# Minimum direct gaps for a set of crystals that contain oxygen

For 10 crystals that contain oxygen, the minimum direct gaps were calculated with PW91, using VASP. The values are given in the table below. The crystal structures had been relaxed with r2SCAN before these calculations. The mean atomic mass is included for reference. It is obtained from the formula, not from the calculations.

| crystal | minimum direct gap (eV) | mean atomic mass (u) |
|---|---|---|
| Sn9Pb3O16 (C222) | 0.393 | 69 |
| LaOF (R-3m) | 4.233 | 58 |
| Ba3ZrSn2O9 (P4/mmm) | 1.907 | 59 |
| Hf2N2O (I4/mmm) | 2.230 | 80 |
| TiGeO4 (Cmmm) | 1.237 | 31 |
| HfGe3O8 (P-42m) | 1.993 | 44 |
| Sr2NbAlO6 (P4/mmm) | 1.149 | 39 |
| SrZr2PbO6 (P4/mmm) | 3.169 | 57 |
| Ba3ZrTi2O9 (P4mm) | 2.001 | 50 |
| HfTi3O8 (P-42m) | 2.538 | 38 |

The values of the minimum direct gap and of the mean atomic mass show no evident relation to each other in this table. The largest minimum direct gap in the table is found for LaOF (4.233 eV), the smallest for Sn9Pb3O16 (0.393 eV).